We calculated the maximum atomic spin moment and gap between filled and empty levels of 17 point defects in crystals that contain silicon with WC, using SIESTA 5.4.2. The results are shown in the table below. These calculations did not relax the structures themselves. The structures had already been relaxed with r2SCAN.

```
crystal      crystal structure                                      defect  max. spin moment of an atom (μB)  gap between filled and empty levels (eV)
SiC                        R3m  Si vacancy (site 2 of 5), cell of 69 atoms                               0.6                                      0.00
Mg2Si             antifluorite         Mg-on-Si antisite, cell of 48 atoms                               0.0                                      0.00
Zr3SiO8                   Cmmm  Zr vacancy (site 1 of 2), cell of 23 atoms                               0.8                                      0.00
MgSiO3                     R-3                  Ga-doped, cell of 40 atoms                               0.1                                      0.00
TiSi2GeO8                 Immm                   P-doped, cell of 36 atoms                               0.6                                      0.00
Hf2SiSnO8                I-4m2                Sn vacancy, cell of 47 atoms                               0.7                                      0.00
CaFe2Si4O12                 C2                   F-doped, cell of 38 atoms                               4.0                                      0.00
Cd2SiGeO6                   R3                  Ga-doped, cell of 40 atoms                               0.1                                      0.00
In2Si2O7                  C2/m                  Hg-doped, cell of 33 atoms                               0.2                                      0.05
K6Si2O7                 P2_1/c            H interstitial, cell of 31 atoms                               0.4                                      0.07
SnSiO4                  C222_1                Sn vacancy, cell of 23 atoms                               0.9                                      0.24
Si3Ge3N8                   P-6          N-on-Ge antisite, cell of 28 atoms                               0.4                                      0.25
MgCdSiSnO6                  R3         Cd-on-Sn antisite, cell of 70 atoms                               0.2                                      0.29
Si3N4                   P6_3/m                  Nb-doped, cell of 42 atoms                               0.7                                      0.34
Si2GeO6                     C2                  Bi-doped, cell of 36 atoms                               0.3                                      0.43
In2SiGeO7                   Cm                   N-doped, cell of 33 atoms                               0.8                                      0.95
Cs2SiF6                  Fm-3m                 F vacancy, cell of 35 atoms                               0.5                                      1.49
```

In this table, the maximum atomic spin moment and the gap between filled and empty levels do not seem to be related in any clear way.